Calculated effective electron mass, band gap and effective hole mass for 7 crystals that contain phosphorus follow. Method: LDA, program: Elk. Structures were relaxed beforehand with PBE.

```
crystal    structure  electron mass (mₑ)  band gap (eV)  hole mass (mₑ)
GaB3P4         P-43m               0.235          0.355           0.245
Al3As2P         P3m1               0.325          1.322           0.250
Al2AsP           R3m               0.322          1.310           0.264
AlP      zinc blende               0.323          1.499           0.334
Ca3PI3         Pm-3m               0.367          1.209           0.354
Ca3PCl3        Pm-3m               0.445          1.651           0.419
Ca3PF3         Pm-3m               0.446          2.070           0.476
```

The largest band gap in the table belongs to Ca3PF3 (2.070 eV), the smallest to GaB3P4 (0.355 eV). A larger effective electron mass generally goes with a larger band gap, though not in every case. The tendency does not hold for Ca3PI3 and AlP. Despite a larger effective electron mass (0.367 mₑ against 0.323 mₑ), Ca3PI3 has a smaller band gap, 1.209 eV against 1.499 eV.

LDA tends to give band gaps below the measured values.